Results on elastic constant C12, band gap and elastic constant C11 for crystals with the zinc-blende structure

Below are the elastic constant C12, band gap and elastic constant C11 of 9 crystals with the zinc-blende structure. All values come from AM05 calculations run in SIESTA. With AM05, calculated band gaps usually come out smaller than measured values.

```json
[
  {"crystal": "AgBr", "C12 (GPa)": 31.05, "band gap (eV)": 1.353, "C11 (GPa)": 34.70},
  {"crystal": "PbS", "C12 (GPa)": 38.05, "band gap (eV)": 0.880, "C11 (GPa)": 42.66},
  {"crystal": "CuBr", "C12 (GPa)": 44.55, "band gap (eV)": 0.962, "C11 (GPa)": 56.85},
  {"crystal": "InSb", "C12 (GPa)": 31.92, "band gap (eV)": 0.000, "C11 (GPa)": 61.35},
  {"crystal": "InAs", "C12 (GPa)": 41.54, "band gap (eV)": 0.000, "C11 (GPa)": 76.66},
  {"crystal": "HgS", "C12 (GPa)": 64.03, "band gap (eV)": 0.000, "C11 (GPa)": 85.23},
  {"crystal": "AlP", "C12 (GPa)": 62.63, "band gap (eV)": 1.503, "C11 (GPa)": 125.81},
  {"crystal": "GaP", "C12 (GPa)": 57.27, "band gap (eV)": 1.633, "C11 (GPa)": 134.59},
  {"crystal": "InN", "C12 (GPa)": 106.11, "band gap (eV)": 0.000, "C11 (GPa)": 157.11}
]
```

As far as this table goes, knowing the elastic constant C12 says little about the band gap. Of the crystals listed, 3 contain indium. Their mean band gap is 0.000 eV, while the remaining ones average 1.055 eV.